The table below collects the maximum zone-centre phonon frequency without LO shift and density of states near the Fermi level of 9 crystals that contain platinum, all of which were calculated at the r2SCAN level with the unnamed plane-wave code.

```
crystal      structure  max. phonon at Γ, no LO shift (cm⁻¹)  DOS within 0.2 eV of the Fermi level (states/eV per atom)
BaPtSi3           I4mm                                349.49                                                        0.3
Al4Pt           I4/mmm                                339.59                                                        0.4
V2Zn5Pt           C222                                252.03                                                        0.6
PtWSi     half-Heusler                                250.74                                                        1.1
LiPt5           P6/mmm                                247.22                                                        0.6
InAuPtSn          P3m1                                179.70                                                        0.4
PtRu         CsCl type                                162.19                                                        1.3
Cd2Pt     antifluorite                                135.23                                                        0.3
PtPb2         fluorite                                 99.66                                                        0.5
```

The comparison of PtWSi and LiPt5 is instructive: their maximum zone-centre phonon frequencies without LO shift, 250.74 cm⁻¹ and 247.22 cm⁻¹, nearly coincide, yet their densities of states near the Fermi level of 1.1 states/eV per atom and 0.6 states/eV per atom are clearly apart. No consistent connection between the maximum zone-centre phonon frequency without LO shift and the density of states near the Fermi level emerges from these data.